# Results for films with (010) faces: ionisation energy, mean nearest-neighbour distance and minimum direct gap

For 8 films with (010) faces, the ionisation energy, mean nearest-neighbour distance and minimum direct gap come from calculations with PBEsol in VASP. The table collects them.

```
crystal        crystal structure    film  ionisation energy (eV)  mean nearest-neighbour distance (Å)  minimum direct gap (eV)
Sr3P4(010)                  Fdd2   4.3 Å                   3.284                                2.566                    1.367
Hf2In2O7(010)               C2/m   4.5 Å                   6.582                                1.979                    2.559
Al2GaSb3(010)               Imm2  13.1 Å                   4.721                                2.659                    1.052
LaYO3(010)                P2_1/m   3.8 Å                   4.666                                2.174                    3.526
AlIn2P3(010)                  Cc   7.0 Å                   5.384                                2.401                    1.491
MgCd2Te3(010)               Imm2  20.6 Å                   5.532                                2.781                    1.458
SnSiO4(010)             P2_12_12   9.8 Å                   7.141                                1.767                    1.969
SrF2(010)                   Pnma   5.7 Å                   7.418                                2.355                    6.183
```

SrF2(010) has the largest minimum direct gap in the table, 6.183 eV. Al2GaSb3(010) has the smallest, 1.052 eV. Crystals with a larger mean nearest-neighbour distance mostly have a smaller minimum direct gap. SrF2(010) and SnSiO4(010) go against this. SrF2(010) has a larger mean nearest-neighbour distance (2.355 Å against 1.767 Å), yet its minimum direct gap is larger (6.183 eV against 1.969 eV).